### Crystals that contain bismuth: mean nearest-neighbour distance, formation energy and band gap

Calculations with PW91, performed in SIESTA 5.4.2, provide the mean nearest-neighbour distance, formation energy and band gap of the 8 crystals that contain bismuth gathered in the following table. The mean atomic mass is not a result of the calculations but follows directly from the chemical formula.

| crystal | mean atomic mass (u) | mean nearest-neighbour distance (Å) | formation energy (eV/atom) | band gap (eV) |
|---|---|---|---|---|
| ScBiO3 (R3c) | 60 | 2.1366 | -2.415 | 2.9 |
| SrBi3 (Cu3Au type) | 179 | 3.5998 | -0.509 | 0.0 |
| TaBiO4 (C2/c) | 76 | 2.0018 | -2.358 | 3.0 |
| AlBiO3 (R-3c) | 57 | 2.0308 | -2.125 | 2.3 |
| TiAlBi2O6 (R3) | 59 | 2.0397 | -2.102 | 0.0 |
| AlBiO3 (R3c) | 57 | 2.0052 | -2.107 | 2.6 |
| AlInBi2 (Amm2) | 140 | 3.0891 | 0.091 | 0.0 |
| Y4NbBi2SbO14 (C2/m) | 55 | 2.1365 | -2.615 | 1.9 |

On the whole, the formation energy is lower where the band gap is larger, although the trend is not strict. Not every pair follows this pattern. Although TaBiO4 has a larger band gap than Y4NbBi2SbO14, 3.0 eV versus 1.9 eV, its formation energy of -2.358 eV/atom is higher than that of Y4NbBi2SbO14, which is -2.615 eV/atom.